## Electron affinity, surface energy and ionisation energy of films with (001) faces that contain iodine

The table below lists the electron affinity, surface energy and ionisation energy of 8 films with (001) faces that contain iodine, all calculated with PBEsol in GPAW.

| crystal | crystal structure | film | electron affinity (eV) | surface energy (J/m²) | ionisation energy (eV) |
|---|---|---|---|---|---|
| CsI(001) | rock salt | 3.8 Å | 1.44 | 0.09 | 5.4 |
| CsI3(001) | Pnma | 10.1 Å | 4.04 | 0.09 | 5.9 |
| KI(001) | rock salt | 7.0 Å | 1.72 | 0.09 | 5.8 |
| LiI(001) | rock salt | 11.8 Å | 1.78 | 0.12 | 6.0 |
| BaI2(001) | Pnma | 21.1 Å | 2.36 | 0.18 | 5.6 |
| InI(001) | Cmcm | 7.0 Å | 3.54 | 0.20 | 5.2 |
| PtI2(001) | P2_1/c | 6.7 Å | 5.18 | 0.44 | 5.5 |
| Cd2P3I(001) | C2/c | 11.1 Å | 4.90 | 0.74 | 5.0 |

Crystals with a higher surface energy mostly have a larger electron affinity as well. Compare LiI(001) with CsI3(001). The surface energy is higher for LiI(001), 0.12 J/m² against 0.09 J/m², and still the electron affinity of LiI(001) is smaller: 1.78 eV against 4.04 eV.